### Values of mean nearest-neighbour distance, formation energy and density in a set of crystals of space group Amm2 that contain phosphorus

For 9 crystals of space group Amm2 that contain phosphorus, the mean nearest-neighbour distance, formation energy and density were calculated with PBE using GPAW, and the results are collected below. The mean atomic mass is taken from the formulas. It is not an output of the calculations. Volumes from PBE tend to be slightly above measured values, which makes the densities slightly too low. Calculations of this kind do not show whether all of these crystals can be made. Some of them exist only on paper.

| crystal | mean nearest-neighbour distance (Å) | formation energy (eV/atom) | density (g/cm³) | mean atomic mass (u) |
|---|---|---|---|---|
| Al4SbAs2P | 2.465 | −0.398 | 3.49 | 51 |
| Au4SiPbP4 | 2.383 | −0.023 | 9.07 | 115 |
| Na2Ta2P3Cl3 | 2.601 | −0.548 | 4.85 | 61 |
| La2Be3As3P | 2.366 | −0.611 | 4.33 | 62 |
| Hf3CoNi2P3 | 2.428 | −1.019 | 10.58 | 89 |
| Ga4As3P | 2.452 | −0.356 | 4.77 | 67 |
| Al4BiP3 | 2.435 | −0.363 | 3.62 | 51 |
| Au4SnPbP4 | 2.415 | −0.149 | 9.55 | 124 |
| V2AsPO8 | 1.691 | −1.847 | 3.99 | 28 |

The largest mean nearest-neighbour distance in the table belongs to Na2Ta2P3Cl3 (2.601 Å), the smallest mean nearest-neighbour distance to V2AsPO8 (1.691 Å). No clear trend connects formation energy with mean nearest-neighbour distance in this set.